### Calculated effective electron masses of crystals of four elements

Calculations with VASP 6.6.1 at the r2SCAN+rVV10 level yielded the effective electron masses reported below for 10 crystals of four elements. All calculations were carried out on structures that had been relaxed beforehand using rVV10. The column of mean atomic masses is derived from the formulas and is not a result of the calculations.

```
crystal,electron mass (mₑ),mean atomic mass (u)
GeBiSbTe4 (R-3m),0.11,130.5
GeBi2Te2S2 (R3m),0.22,115.7
GeBi3SbSe7 (P3m1),0.15,114.5
ScGe2SbTe5 (P3m1),0.40,105.6
TaPb2BiO6 (Pmm2),0.55,90.0
GeBi3SbS7 (P3m1),0.24,87.1
LaTaPb2O6 (Pmm2),0.42,83.0
ScTaPb2O6 (Pmm2),0.33,73.6
InGeSb3S7 (P3m1),0.25,64.8
NbSn2BiO6 (Pmm2),0.62,63.5
```

- In general, a higher mean atomic mass goes along with a smaller effective electron mass in this set.
- For TaPb2BiO6 and InGeSb3S7 the tendency does not hold. With 90.0 u, the mean atomic mass of TaPb2BiO6 is higher than the 64.8 u of InGeSb3S7, yet its effective electron mass, 0.55 mₑ, is larger than 0.25 mₑ.
- An additional exception appears for ScGe2SbTe5 and GeBi3SbS7, where the higher mean atomic mass belongs to ScGe2SbTe5 (105.6 u, as opposed to 87.1 u) even though the effective electron mass of ScGe2SbTe5 is larger (0.40 mₑ compared with 0.24 mₑ).